Data set: density, minimum direct gap, effective electron mass and effective hole mass of crystals of space group P3m1

Here we report the density, minimum direct gap, effective electron mass and effective hole mass for 6 crystals of space group P3m1, all calculated with PBEsol using CP2K.

| crystal | density (g/cm³) | minimum direct gap (eV) | electron mass (mₑ) | hole mass (mₑ) |
|---|---|---|---|---|
| Al2InAs2P | 4.001 | 0.8 | 0.1 | 0.176 |
| CdPbTe2 | 5.885 | 1.2 | 0.3 | 0.377 |
| YScGaN3 | 5.813 | 1.7 | 0.4 | 0.614 |
| LuScO3 | 7.592 | 3.9 | 1.0 | 0.838 |
| HfSiC2 | 7.430 | 1.4 | 0.3 | 1.052 |
| Ba3SrTaNbO9 | 6.522 | 3.1 | 0.8 | 1.608 |

The data show a tendency for the minimum direct gap to follow the density, so crystals with a higher density mostly show a larger minimum direct gap. CdPbTe2 breaks the pattern relative to YScGaN3. Its density is higher (5.885 g/cm³ against 5.813 g/cm³), while its minimum direct gap is smaller (1.2 eV against 1.7 eV). The table's highest density belongs to LuScO3 (7.592 g/cm³), its lowest to Al2InAs2P (4.001 g/cm³).

These calculations do not show whether all of these crystals can be made, and some exist only on paper.